# Mean nearest-neighbour distances for a set of crystals of four elements

Here are 17 crystals of four elements with their mean nearest-neighbour distances. None of these numbers were measured. They come from PET-OMat-S calculations run in UPET 0.3.1. The mean atomic mass is bookkeeping. It follows from the formula of each crystal.

```
crystal     structure  mean nearest-neighbour distance (Å)  mean atomic mass (u)
BaCaV2O6        P-6m2                                2.130                  37.5
CrWMo2O12          P1                                1.755                  38.7
HfNbV2O8         Pmmm                                2.003                  41.8
Si5Ge4SnC2         Cm                                2.145                  47.8
SiGeSn2C4        P3m1                                2.006                  48.3
Ba2ScBiO6      P4/mmm                                2.274                  62.5
Ni2IrRuSi4         Pm                                2.363                  65.4
Mn6PtRuN2      P4/mmm                                2.085                  65.4
Ni2PdPtSi4         Pm                                2.350                  66.4
AlIn3AsP3        P3m1                                2.518                  67.4
ScNbAl2Sb2       F222                                2.851                  72.6
TaNiSi2Ge2       F222                                2.657                  73.5
TaWMo2N4         P3m1                                2.173                  76.6
MgZnHg2S4        P3m1                                2.462                  77.4
GaCu4Ag2Sn       Amm2                                2.624                  82.3
Ni2PtRuGe4         Pm                                2.429                  88.0
ZnPbSeS          Pmm2                                2.588                  95.9
```

As a rule, the mean atomic mass goes up with the mean nearest-neighbour distance. It is a tendency, not a law. ScNbAl2Sb2 and Ni2PtRuGe4 go against the trend. The mean nearest-neighbour distance is 2.851 Å for ScNbAl2Sb2 and 2.429 Å for Ni2PtRuGe4. But the mean atomic mass is 72.6 u for ScNbAl2Sb2 and 88.0 u for Ni2PtRuGe4, so it is lower for ScNbAl2Sb2. Ni2IrRuSi4 breaks the pattern too when set beside TaWMo2N4. It has the larger mean nearest-neighbour distance of the two, 2.363 Å against 2.173 Å. Its mean atomic mass of 65.4 u is still lower than the 76.6 u found for TaWMo2N4. By mean nearest-neighbour distance, Si5Ge4SnC2 and TaWMo2N4 are almost twins, at 2.145 Å and 2.173 Å. By mean atomic mass they are not. It is 47.8 u for Si5Ge4SnC2 and 76.6 u for TaWMo2N4.